### Computed minimum optical phonon frequency, shear modulus and density for crystals of space group Cm

The table we put together listed the minimum optical phonon frequency, shear modulus and density of 7 crystals of space group Cm, all calculated with MACE-MPA-0 in MACE 0.3.16.

```
crystal      min. optical phonon at Γ (cm⁻¹)  shear modulus (GPa)  density (g/cm³)
In6AsP5                                   41                 17.8             4.71
Ti4SiGe3                                  99                 46.5             5.28
Al2Ga3InN6                               106                 96.2             5.34
InAgHg2Se4                                18                 11.4             6.45
In3CuAu2Sn6                               15                  6.6             7.97
TiNi2Pt2Mo                                81                 87.1            12.87
CoNi3Pt2                                  95                 91.8            13.51
```

For density, the range ran from 4.71 g/cm³ for In6AsP5 up to 13.51 g/cm³ for CoNi3Pt2. Here density did not follow shear modulus in either direction in any clear way.

Whether each of these crystals can be made was not something these calculations could answer, and some of them exist only on paper.